The table lists the net spin moments per atom of 14 crystals with the Heusler structure, calculated with r2SCAN in VASP 6.6.1. All structures had been relaxed with PBE prior to these calculations. Mean atomic mass is determined by the formula and was not computed.

| crystal | mean atomic mass (u) | net moment per atom (μB) |
|---|---|---|
| FePt2Ir | 160 | 0.819 |
| CoAg2Sn | 98 | 0.460 |
| VCo2Sn | 72 | 0.750 |
| MnCo2Sb | 74 | 1.500 |
| AlFeCo2 | 50 | 1.254 |
| GaFe2Co | 60 | 1.798 |
| Sr2NdIn | 109 | 1.244 |
| MgFeCo2 | 50 | 1.340 |
| CoAg2Ru | 94 | 0.957 |
| Ca2NdIn | 85 | 1.242 |
| Hf2TiMo | 125 | 0.000 |
| GaCoW2 | 124 | 0.490 |
| FeCo2Ge | 62 | 1.500 |
| Ba2NdIn | 133 | 1.196 |

GaFe2Co has the largest net spin moment per atom in the table (1.798 μB), and Hf2TiMo has the smallest net spin moment per atom (0.000 μB). In most cases the mean atomic mass is lower where the net spin moment per atom is larger. Sr2NdIn deviates from this trend: its net spin moment per atom (1.244 μB) exceeds that of VCo2Sn (0.750 μB), yet its mean atomic mass (109 u) is higher than that of VCo2Sn (72 u). Net spin moment per atom is almost the same for AlFeCo2 and Sr2NdIn (1.254 μB, 1.244 μB), whereas their mean atomic mass values are 50 u and 109 u.